Mean nearest-neighbour distance, maximum zone-centre phonon frequency without LO shift and minimum direct gap for crystals of two elements

Listed below are 10 crystals of two elements with their mean nearest-neighbour distance, maximum zone-centre phonon frequency without LO shift and minimum direct gap, all calculated with vdW-DF-cx in SIESTA.

| crystal | structure | mean nearest-neighbour distance (Å) | max. phonon at Γ, no LO shift (cm⁻¹) | minimum direct gap (eV) |
|---|---|---|---|---|
| WO3 | P6/mmm | 1.9106 | 978.78 | 1.26 |
| Li2O | Pn-3m | 1.8347 | 738.07 | 3.00 |
| Si7Sn | P-4m2 | 2.4129 | 489.80 | 0.35 |
| GaP | wurtzite | 2.3782 | 362.65 | 1.29 |
| LiCl | wurtzite | 2.4053 | 357.44 | 5.88 |
| SiSn | wurtzite | 2.6164 | 343.27 | 0.18 |
| GaSe | R3m | 2.4798 | 304.32 | 0.79 |
| CdS | wurtzite | 2.5407 | 293.50 | 1.25 |
| As2Se3 | C2/m | 2.5782 | 240.81 | 0.66 |
| ZnSe | wurtzite | 2.4722 | 219.37 | 1.40 |

Across the table, maximum zone-centre phonon frequency without LO shift mostly falls as mean nearest-neighbour distance increases, so a larger mean nearest-neighbour distance tends to mean a lower maximum zone-centre phonon frequency without LO shift. For SiSn (mean nearest-neighbour distance 2.6164 Å, maximum zone-centre phonon frequency without LO shift 343.27 cm⁻¹) and ZnSe (mean nearest-neighbour distance 2.4722 Å, maximum zone-centre phonon frequency without LO shift 219.37 cm⁻¹), the tendency fails: the larger mean nearest-neighbour distance belongs to SiSn, yet its maximum zone-centre phonon frequency without LO shift is higher. Among all entries, WO3 shows the highest maximum zone-centre phonon frequency without LO shift (978.78 cm⁻¹) and ZnSe the lowest (219.37 cm⁻¹).